Computed lattice parameter b, lattice parameter c, minimum direct gap and density for crystals of space group Pmc2_1 that contain nitrogen

For 13 crystals of space group Pmc2_1 that contain nitrogen I have computed the lattice parameter b, lattice parameter c, minimum direct gap and density with r2SCAN, using VASP 6.6.1. The results are collected in the table below.

\begin{tabular}{lrrrr}
\hline
crystal & b (Å) & c (Å) & minimum direct gap (eV) & density (g/cm³) \\
\hline
AlBN2 & 5.0030 & 4.5544 & 5.2 & 3.4 \\
MgAlNO & 5.6456 & 4.9204 & 3.9 & 3.0 \\
GaAlN2 & 5.4423 & 5.0968 & 3.6 & 4.7 \\
ZnAlNO & 5.5194 & 5.0891 & 2.9 & 4.6 \\
ScInN2 & 6.1276 & 5.5135 & 2.6 & 5.2 \\
AlCdNO & 6.0211 & 5.2868 & 1.9 & 5.5 \\
InAlN2 & 5.7725 & 5.3742 & 1.8 & 5.5 \\
ZnGaNO & 5.6056 & 5.2118 & 1.6 & 5.8 \\
B2PN & 5.0304 & 4.7836 & 1.2 & 3.2 \\
Al2PN & 6.0413 & 5.6183 & 1.2 & 2.8 \\
GaBPN & 5.6819 & 5.1505 & 0.9 & 4.4 \\
GaInN2 & 5.8612 & 5.4616 & 0.8 & 6.6 \\
Ga2PN & 6.0915 & 5.7629 & 0.6 & 5.0 \\
\hline
\end{tabular}

On the whole, crystals with a larger lattice parameter c also have a larger lattice parameter b, although the rule is not without exceptions. I note an exception in GaAlN2 and MgAlNO. Although GaAlN2 has a larger lattice parameter c (5.0968 Å) than MgAlNO (4.9204 Å), its lattice parameter b of 5.4423 Å is smaller than the 5.6456 Å found for MgAlNO. Along B2PN 5.0304 Å, Al2PN 6.0413 Å, Ga2PN 6.0915 Å, with one element replaced by the next one down its group each time, the lattice parameter b increases without interruption. These results do not tell us which of the crystals can be made in practice. Several of them exist only as calculated structures.